# Computed surface energy and mean nearest-neighbour distance for films that contain oxygen

Listed below are 12 films that contain oxygen together with their surface energy and mean nearest-neighbour distance. These values were obtained from MACE-MPA-0+D3(BJ) calculations in MACE.

| crystal | crystal structure | film | surface energy (J/m²) | mean nearest-neighbour distance (Å) |
|---|---|---|---|---|
| MgGeO3(100) | C2/m | 12.4 Å | 0.6 | 1.823 |
| ZrTiO4(100) | Pmn2_1 | 7.8 Å | 0.6 | 1.872 |
| Li2GeO3(100) | Cmc2_1 | 4.8 Å | 0.9 | 1.808 |
| CdO(10-10) | wurtzite | 6.3 Å | 0.9 | 2.144 |
| MgBi2O6(100) | P4_2/mnm | 4.9 Å | 1.0 | 2.068 |
| MgSiO3(100) | C2/m | 5.2 Å | 1.2 | 1.776 |
| GeSnO4(110) | I4_1md | 4.7 Å | 1.2 | 1.884 |
| TaAlO4(001) | P2/c | 4.9 Å | 1.4 | 1.844 |
| GdScO3(001) | Pnma | 8.2 Å | 1.8 | 2.101 |
| MgSnO3(11-20) | R-3 | 10.5 Å | 1.8 | 2.023 |
| Li2O(311) | antifluorite | 12.6 Å | 2.0 | 1.885 |
| SiO2(001) | P4_32_12 | 12.0 Å | 2.1 | 1.606 |

The largest mean nearest-neighbour distance in the table belongs to CdO(10-10) (2.144 Å). The smallest belongs to SiO2(001) (1.606 Å). From these data, no systematic connection between surface energy and mean nearest-neighbour distance can be identified.